# Crystals that contain oxygen: minimum direct gaps from calculation

Using AM05 as implemented in Elk 10.4.9, we computed the minimum direct gaps of 8 crystals that contain oxygen, and the table shows them side by side. The structures themselves come from an earlier relaxation with PBEsol. Unlike the other columns, the mean atomic mass comes straight from the formula rather than from the calculations.

```
crystal            minimum direct gap (eV)  mean atomic mass (u)
MgO (wurtzite)                       3.504                    20
AlCuO2 (P6_3/mmc)                    2.528                    31
Zr3HfO8 (C2/m)                       3.656                    48
SnO2 (rutile)                        1.027                    50
Sr3SO2 (P-3m1)                       2.671                    54
K2TaBiO6 (Fm-3m)                     0.666                    56
Sr3SeO2 (P-3m1)                      1.956                    62
Sr3TeO2 (P-3m1)                      0.457                    70
```

A higher mean atomic mass generally goes with a smaller minimum direct gap here, although individual crystals may not follow it. The rule does not hold for every pair. Zr3HfO8 has a higher mean atomic mass than MgO (48 u against 20 u), yet a larger minimum direct gap (3.656 eV against 3.504 eV). Down a group, the minimum direct gap declines at each step in this series: Sr3SO2 2.671 eV, Sr3SeO2 1.956 eV, Sr3TeO2 0.457 eV.